Calculated work function and density of states near the Fermi level for films that contain nickel

Collected here are 7 films that contain nickel together with their work function and density of states near the Fermi level, as calculated in the unnamed code with HSE06. The crystal structures had been relaxed beforehand with a different method, r2SCAN.

```
crystal          crystal structure   film  work function (eV)  DOS within 0.2 eV of the Fermi level (states/eV per atom)
NiPdGe2(010)                P2_1/m  5.3 Å                 4.4                                                      0.278
ZnBe6Ni(11-20)                R-3m  3.7 Å                 5.0                                                      0.291
NiSi2(311)                fluorite  4.9 Å                 4.8                                                      0.304
Al4CoNiRu2(100)             I4/mmm  8.3 Å                 4.8                                                      0.394
NiCuAgSn(010)               P2_1/m  4.3 Å                 4.3                                                      0.443
Ni3Sn(10-10)              P6_3/mmc  4.5 Å                 4.5                                                      0.518
Ni2PtRu3(100)                 Pmma  5.6 Å                 4.8                                                      0.942
```

The largest work function belongs to ZnBe6Ni(11-20) (5.0 eV) and the smallest to NiCuAgSn(010) (4.3 eV). In this table, the work function and the density of states near the Fermi level show no clear relation to each other.